The table below lists the band gap and mean nearest-neighbour distance of 11 crystals that contain potassium. All values were calculated with PBEsol in Quantum ESPRESSO 7.5.

```
crystal       structure  band gap (eV)  mean nearest-neighbour distance (Å)
K2SnPbF6         P4/mmm          1.956                               2.5203
KAg              P4/mmm          0.000                               3.4466
CsKAg2F6           I422          0.000                               2.3198
K2NbVO6           Fm-3m          0.571                               2.0697
K2NaCl3           P-3m1          5.010                               2.9794
KCu3S2             C2/m          0.434                               2.3984
K2CaZnF6         P4/mmm          4.661                               2.2225
K2PdC2            P-3m1          1.332                               2.0919
K2PbClF6          Fm-3m          0.000                               2.3896
CsKS       half-Heusler          2.045                               3.3398
K2GaAuCl6         Fm-3m          0.000                               2.6404
```

No clear trend connects the mean nearest-neighbour distance with the band gap here. The mean nearest-neighbour distance ranges from 2.0697 Å for K2NbVO6 to 3.4466 Å for KAg.